**Calculated work function and density of states near the Fermi level for films with (111) faces**

The data set contains 20 films with (111) faces. For each, the work function and density of states near the Fermi level were calculated with PBE, using PySCF. Structural relaxation was carried out separately, with PBEsol, before the properties were computed.

```
crystal         crystal structure                     film  work function (eV)  DOS within 0.2 eV of the Fermi level (states/eV per atom)
Pt(111)                       fcc                   11.4 Å                5.70                                                       1.99
Zr(111)                       fcc                   10.3 Å                4.45                                                       1.58
PtRu3(111)             Cu3Au type                    6.6 Å                5.17                                                       1.17
Ta(111)                       bcc                    6.6 Å                3.85                                                       1.14
Ir(111)                       fcc                   13.3 Å                2.04                                                       1.05
Mo(111)                       bcc                    6.3 Å                4.00                                                       1.05
Nb2Mo9(111)                     –  10 Å, Nb at the surface                3.61                                                       1.00
Pt3Ru2Sn4(111)                  –  11 Å, Ru at the surface                5.19                                                       0.93
Ag2Mo9(111)                     –  10 Å, Ag at the surface                4.11                                                       0.90
W(111)                        bcc                    7.3 Å                4.22                                                       0.87
AgPt3(111)             Cu3Au type                    9.1 Å                5.34                                                       0.85
In2Pt3Sn4(111)                  –  11 Å, In at the surface                4.13                                                       0.45
In2Au(111)                      –  11 Å, In at the surface                3.99                                                       0.43
Al3Rh(111)             Cu3Au type                    6.7 Å                4.47                                                       0.43
PtSn2(111)                      –  11 Å, Sn at the surface                4.12                                                       0.40
Ag2Pt3Sn4(111)                  –  11 Å, Ag at the surface                4.32                                                       0.39
Al2In4Au3(111)                  –  11 Å, Al at the surface                4.21                                                       0.38
Cu(111)                         –   8 Å, Cu at the surface                4.82                                                       0.33
In4Au3Si2(111)                  –  11 Å, Si at the surface                4.72                                                       0.32
Ag(111)                       fcc                    7.0 Å                4.46                                                       0.30
```

In this table, the density of states near the Fermi level and the work function show no clear relation. Separating the 4 crystals that contain indium from the others gives mean values of the density of states near the Fermi level of 0.40 states/eV per atom and 0.90 states/eV per atom, respectively. The density of states near the Fermi level ranges from 0.30 states/eV per atom for Ag(111) to 1.99 states/eV per atom for Pt(111).